Below are the maximum gap near the Fermi level and change in volume per atom of 10 hafnium-doped crystals. They come from r2SCAN+rVV10 calculations in the unnamed code.

| crystal | crystal structure | defect | max. gap near the Fermi level (eV) | change in volume (%) |
|---|---|---|---|---|
| TiO2 | Pnma | Hf-doped, cell of 24 atoms | 3.039 | 2.84 |
| WO3 | P4/nmm | Hf-doped, cell of 32 atoms | 1.557 | 2.49 |
| ScVO4 | I4_1/amd | Hf-doped, cell of 48 atoms | 3.004 | 2.02 |
| PbTiO3 | P4mm | Hf-doped, cell of 40 atoms | 2.639 | 1.19 |
| Y3TaO7 | Cmcm | Hf-doped, cell of 44 atoms | 4.166 | 0.40 |
| TiSiC2 | R3m | Hf-doped, −1% biaxial strain in the (0001) plane, cell of 64 atoms | 1.469 | 0.39 |
| LiLa2FeO6 | R-3 | Hf-doped, cell of 40 atoms | 0.995 | 0.27 |
| ScAlInN3 | P-3m1 | Hf-doped, cell of 48 atoms | 2.016 | 0.24 |
| ScAlN2 | P-3m1 | Hf-doped, cell of 48 atoms | 0.531 | 0.16 |
| GeSb2Te4 | R3m | Hf-doped, cell of 28 atoms | 0.377 | -0.22 |

Change in volume per atom and maximum gap near the Fermi level mostly rise together. A larger change in volume per atom usually comes with a larger maximum gap near the Fermi level. Compare Hf-doped WO3 with Hf-doped Y3TaO7. The change in volume per atom of Hf-doped WO3 is larger, at 2.49 % against 0.40 %. But its maximum gap near the Fermi level is smaller, at 1.557 eV against 4.166 eV. Hf-doped TiSiC2 and Hf-doped ScAlInN3 form another counterexample. The change in volume per atom of Hf-doped TiSiC2 is larger (0.39 % against 0.24 %), while its maximum gap near the Fermi level is smaller (1.469 eV against 2.016 eV). The change in volume per atom is largest for Hf-doped TiO2, at 2.84 %, and smallest for Hf-doped GeSb2Te4, at -0.22 %.